## Computed Debye temperature and longitudinal speed of sound for crystals of three elements

The Debye temperature and longitudinal speed of sound in this table came from PBEsol calculations run in the unnamed plane-wave code, one for each of the 16 crystals of three elements.

| crystal | structure | elastic Debye temperature (K) | longitudinal speed of sound (km/s) |
|---|---|---|---|
| SiGe5N8 | R-3m | 830.46 | 8.839 |
| MgTiO3 | R3c | 708.61 | 8.483 |
| ZrGe3O8 | Cmmm | 672.55 | 7.944 |
| YAlO3 | R32 | 597.00 | 7.707 |
| TiInN2 | P4/nmm | 634.52 | 7.336 |
| TiWSi4 | F222 | 603.51 | 7.221 |
| ThY3N4 | Pm-3m | 513.25 | 6.555 |
| NbVO4 | Pmn2_1 | 447.35 | 5.617 |
| WSiGe | Fdd2 | 415.95 | 5.564 |
| Ga4SbAs3 | P-43m | 305.47 | 4.608 |
| CaIr2O6 | P-31m | 334.32 | 4.572 |
| LuPd4P2 | P4_2/mnm | 232.01 | 4.508 |
| Mg5Te4S | I-4m2 | 197.06 | 3.936 |
| TlCu7O4 | C2/m | 136.53 | 3.694 |
| CaCuBi | P6_3mc | 249.32 | 3.650 |
| CdHgS2 | Cm | 187.67 | 3.645 |

SiGe5N8 stood out with the highest Debye temperature of the set, 830.46 K, and TlCu7O4 with the lowest Debye temperature, 136.53 K. As a tendency rather than a strict rule, the crystals with the higher Debye temperatures also had the higher longitudinal speeds of sound.

One exception was CaCuBi against Mg5Te4S. CaCuBi had the higher Debye temperature (249.32 K against 197.06 K), yet its longitudinal speed of sound was lower, 3.650 km/s against 3.936 km/s. The 3 crystals that contain nitrogen had a mean Debye temperature of 659.41 K, compared with 391.33 K for the others.